Crystals that contain tin and their longitudinal speed of sound and shear modulus

I calculated the longitudinal speed of sound and shear modulus of 8 crystals that contain tin with HSE06, running VASP, and set out the values in the table below.

| crystal | structure | longitudinal speed of sound (km/s) | shear modulus (GPa) |
|---|---|---|---|
| SnO2 | I-42d | 2.9 | 9 |
| MgSnAs2 | I-42d | 4.5 | 26 |
| TaIrSn | half-Heusler | 4.8 | 90 |
| Mg2SiSnAs4 | I-4 | 4.9 | 29 |
| SiSn | P6_3mc | 5.2 | 44 |
| SrSnO3 | cubic perovskite | 6.9 | 100 |
| Sr2TiSnO6 | Fm-3m | 7.5 | 107 |
| ZrSiGeSnO8 | I-4m2 | 7.9 | 93 |

No crystal in the table exceeds Sr2TiSnO6 in shear modulus (107 GPa), and none falls below SnO2 (9 GPa). There is a tendency, though not a strict one, for the shear modulus to increase with the longitudinal speed of sound. I note an exception in Mg2SiSnAs4 and TaIrSn. Although Mg2SiSnAs4 has a higher longitudinal speed of sound (4.9 km/s) than TaIrSn (4.8 km/s), its shear modulus of 29 GPa is lower than the 90 GPa found for TaIrSn.